Using PBEsol in VASP 6.6.1, the surface energy and electron affinity were calculated for 15 films that contain arsenic, and the results are tabulated below.

```
crystal	crystal structure	film	surface energy (J/m²)	electron affinity (eV)
Ga2InAs3(010)	Cmc2_1	7.1 Å	0.530	3.93
In3Sb2As(100)	I-4m2	4.5 Å	0.397	3.95
AlGaSbAs(11-20)	R3m	10.5 Å	0.587	4.36
Ga2AsP(11-20)	R3m	7.8 Å	0.752	4.14
Al2InAs3(11-20)	P3m1	6.2 Å	0.723	4.92
Ga3AlAs4(11-20)	R3m	4.0 Å	0.589	3.74
Al2AsN(010)	Cm	8.9 Å	0.517	3.94
Al4SbAs2P(11-20)	R3m	10.2 Å	0.703	4.64
GaInAs2(010)	Cm	6.2 Å	0.626	4.69
Al3AsN2(11-20)	P3m1	8.2 Å	0.624	4.12
AlIn5As6(010)	Cm	12.8 Å	0.548	4.21
SrAs2O6(11-20)	P-31m	9.8 Å	0.909	4.67
Al5Sb3As2(100)	I-4m2	4.2 Å	0.573	3.87
In5SbAs2P2(100)	I-4m2	4.3 Å	0.465	3.75
Ga5SbAs4(100)	Imm2	6.1 Å	0.688	4.80
```

Where the surface energy is higher, the electron affinity is mostly larger too. Ga3AlAs4(11-20) and In3Sb2As(100) run against this: Ga3AlAs4(11-20) has the higher surface energy (0.589 J/m² against 0.397 J/m²), yet its electron affinity is smaller, 3.74 eV against 3.95 eV. Another exception is Ga2AsP(11-20). Although it has a higher surface energy than GaInAs2(010) (0.752 J/m² compared with 0.626 J/m²), its electron affinity of 4.14 eV is smaller than the 4.69 eV found for GaInAs2(010).